For 16 crystals of space group P3m1, the minimum direct gap and mean nearest-neighbour distance were computed at the PW91 level with SIESTA 5.4.2. The results are collected in the table.

| crystal | minimum direct gap (eV) | mean nearest-neighbour distance (Å) |
|---|---|---|
| Mg2SeS | 2.747 | 2.5245 |
| SiPbC2 | 0.697 | 2.0026 |
| Ga2InP3 | 0.755 | 2.4244 |
| AlBN2 | 5.045 | 1.6550 |
| GaAl3N4 | 3.235 | 1.9187 |
| CdZnS2 | 1.429 | 2.4238 |
| MgCdTeS | 0.662 | 2.5890 |
| GaAlAs2 | 0.693 | 2.4920 |
| ScGaAs2 | 0.737 | 2.5552 |
| AlGaInP3 | 0.951 | 2.4219 |
| GaAlSb2 | 0.170 | 2.6978 |
| MgCd2S3 | 1.653 | 2.5105 |
| ScGa2B3N6 | 2.508 | 1.7113 |
| ZnCdSeS | 1.183 | 2.4584 |
| Zn2TeSe | 0.680 | 2.5272 |
| Al2InP3 | 1.792 | 2.4206 |

The largest minimum direct gap in the table is found for AlBN2 (5.045 eV), the smallest for GaAlSb2 (0.170 eV). Where the minimum direct gap is larger, the mean nearest-neighbour distance is, as a rule, smaller. An exception is formed by Mg2SeS and SiPbC2: the minimum direct gap of Mg2SeS (2.747 eV) is larger than that of SiPbC2 (0.697 eV), yet its mean nearest-neighbour distance (2.5245 Å) is larger than that of SiPbC2 (2.0026 Å). When the 3 crystals that contain nitrogen are taken separately, their mean minimum direct gap is 3.596 eV, against 1.088 eV for all others.